Here are 11 crystals of space group Imm2 with their minimum optical phonon frequency, band gap and isotopically pure lattice thermal conductivity at 300 K. The values come from PBEsol calculations run in the unnamed plane-wave code. No calculation is behind the mean atomic mass. It is read off the formula.

| crystal | min. optical phonon at Γ (cm⁻¹) | mean atomic mass (u) | band gap (eV) | lattice thermal conductivity at 300 K, single isotopes (W/(m K)) |
|---|---|---|---|---|
| Al2Ga3N5 | 131.00 | 33.32 | 2.379 | 95.8 |
| CuSi2P3 | 88.19 | 35.44 | 0.000 | 28.2 |
| AgSi2P3 | 50.63 | 42.83 | 0.000 | 13.0 |
| AuSi2P3 | 46.72 | 57.68 | 0.000 | 8.0 |
| MgCd2SeS2 | 52.17 | 65.37 | 1.476 | 7.6 |
| Ge5Sn | 59.06 | 80.31 | 0.000 | 23.8 |
| Ga5Sb3As2 | 48.92 | 86.37 | 0.000 | 17.2 |
| AlGaInSb3 | 41.04 | 96.13 | 0.195 | 12.5 |
| In5SbAs4 | 37.34 | 99.55 | 0.000 | 11.1 |
| Ga2InSb3 | 43.20 | 103.26 | 0.000 | 13.2 |
| Hg3Te2Se | 21.01 | 155.99 | 0.000 | 1.2 |

As a rule, though with exceptions, the isotopically pure lattice thermal conductivity at 300 K is higher where the minimum optical phonon frequency is higher. Compare MgCd2SeS2 and Ga2InSb3: MgCd2SeS2 has a minimum optical phonon frequency of 52.17 cm⁻¹ and Ga2InSb3 one of 43.20 cm⁻¹, so MgCd2SeS2 has the higher minimum optical phonon frequency. Its isotopically pure lattice thermal conductivity at 300 K is lower, though: 7.6 W/(m K) for MgCd2SeS2, 13.2 W/(m K) for Ga2InSb3. Here one element moves down its group (CuSi2P3 28.2 W/(m K), AgSi2P3 13.0 W/(m K), AuSi2P3 8.0 W/(m K)), and the isotopically pure lattice thermal conductivity at 300 K keeps falling.